For 13 crystals that contain tin, we calculated the mean nearest-neighbour distances with r2SCAN, using GPAW. The results are collected in the following table. The column with the mean atomic mass needs no calculation, since the formula alone determines it.

```
crystal        structure  mean nearest-neighbour distance (Å)  mean atomic mass (u)
ScSn2        cubic Laves                                 3.18                 94.13
Sn2TeSe             R-3m                                 3.06                111.00
GeSnSe2           P4/mmm                                 2.91                 87.32
LiZnAuSn           F-43m                                 2.83                 97.00
Cs2SnBr2Cl4       I4/mmm                                 2.78                 76.24
Cu2AuSn             Pmmn                                 2.71                110.69
LiPt2Sn         P6_3/mmc                                 2.69                128.95
SnS2               Fd-3m                                 2.58                 60.94
Si4GeSn3              R3                                 2.49                 67.64
Zn2SiSnAs4           I-4                                 2.43                 72.16
Ti3SnC2         P6_3/mmc                                 2.26                 47.72
SrTiSnPbO6         F-43m                                 2.14                 55.74
SnPbO3              P4mm                                 2.13                 74.78
```

On the whole, a larger mean nearest-neighbour distance tends to come with a higher mean atomic mass. ScSn2 and LiPt2Sn go against this tendency. With a mean nearest-neighbour distance of 3.18 Å, ScSn2 is above LiPt2Sn (2.69 Å), while the mean atomic mass of ScSn2, 94.13 u, is lower than that of LiPt2Sn, 128.95 u. The largest mean nearest-neighbour distance in the table belongs to ScSn2, with 3.18 Å, and the smallest to SnPbO3, with 2.13 Å.